### Calculated density and lattice parameter a of crystals of space group I4mm that contain chlorine

Listed here are 8 crystals of space group I4mm that contain chlorine together with their density and lattice parameter a. The calculations used PBE as implemented in GPAW. Calculations of this kind do not show whether all of these crystals can be made, and some exist only on paper.

```
crystal	density (g/cm³)	a (Å)
Li3AgBrCl3	3.21	5.1721
K2WBrCl5	3.38	7.0764
K2WBr5Cl	4.04	7.4641
K2OsBrCl5	3.41	7.0945
BaCa3Cl4F4	3.35	5.7646
K2ReICl5	3.39	7.2885
Cs2SnICl5	3.44	7.9094
Ba3CaCl4F4	4.03	6.1411
```

At the top of the range in lattice parameter a stands Cs2SnICl5 with 7.9094 Å. At the bottom stands Li3AgBrCl3 with 5.1721 Å. As a rule, the entries with a larger lattice parameter a are also those with a higher density. Compare K2ReICl5 with Ba3CaCl4F4. K2ReICl5 has the larger lattice parameter a, 7.2885 Å against 6.1411 Å, and still its density of 3.39 g/cm³ is lower than the 4.03 g/cm³ of Ba3CaCl4F4. A mean lattice parameter a of 7.2309 Å holds for the 4 crystals that contain potassium, against 6.2468 Å for the rest.